# Gap between filled and empty levels and defect formation energy of point defects in crystals that contain zirconium

I ran PBEsol calculations in VASP for 11 point defects in crystals that contain zirconium. The table gives their gap between filled and empty levels and defect formation energy.

```
crystal	crystal structure	defect	gap between filled and empty levels (eV)	defect formation energy (eV)
ZrSiS	P4/nmm	S-on-Si antisite, cell of 24 atoms	0.000	0.45
ZrTiPb2O6	P4mm	Li interstitial, cell of 31 atoms	0.000	-0.22
ZrHfSe2O2	Pmm2	H interstitial, cell of 25 atoms	0.000	-0.35
Ba2ZrHfO6	P4/mmm	Zr vacancy, cell of 39 atoms	0.000	16.77
Zr3TiO8	I-42m	Zr vacancy (8-fold site), cell of 23 atoms	0.000	16.67
ZrHfSnSe6	–	Hf-on-Zr antisite, sheet, cell of 36 atoms	0.083	0.00
Zr3Ni3Sb4	I-43d	Ni vacancy, cell of 39 atoms	0.172	1.30
Zr2HfTiO8	I-42m	Hf interstitial, cell of 25 atoms	0.232	2.13
Zr3GeO8	I-42m	Ge-on-Zr antisite (8-fold site), cell of 24 atoms	2.119	7.97
Ba2ZrTiO6	Pmm2	O interstitial, cell of 41 atoms	2.393	0.97
ZrO2	P4_2/mnm	O interstitial, cell of 25 atoms	3.632	1.06
```

There is no clear link between gap between filled and empty levels and defect formation energy among these crystals.

All defects here are neutral, and the energies assume atoms are exchanged with the pure elements.